For 8 crystals of space group Fd-3m, the volume per atom, formation energy and maximum atomic spin moment were calculated with PBE, using VASP. The table collects the results.

| crystal | volume per atom (Å³) | formation energy (eV/atom) | max. spin moment of an atom (μB) |
|---|---|---|---|
| Zr3NbNi2 | 18.02 | -0.23 | 0.0 |
| Mg3Cr2Si | 17.08 | 0.09 | 2.2 |
| Hf3Co2Ge | 16.40 | -0.48 | 0.0 |
| Ta3Al2CoC | 13.96 | -0.58 | 0.0 |
| Mn2W4B | 13.47 | -0.01 | 1.4 |
| Fe4Ru8B | 12.76 | 0.33 | 0.1 |
| Ni6W6C | 12.50 | -0.09 | 0.0 |
| Cr3Al2NiC | 11.38 | -0.21 | 1.1 |

In general, the formation energy is higher where the maximum atomic spin moment is larger, though not in every case. Compare Mn2W4B with Fe4Ru8B: a larger maximum atomic spin moment for Mn2W4B (1.4 μB against 0.1 μB) comes with a lower formation energy (-0.01 eV/atom against 0.33 eV/atom). Of all entries, Fe4Ru8B shows the highest formation energy and Ta3Al2CoC the lowest formation energy.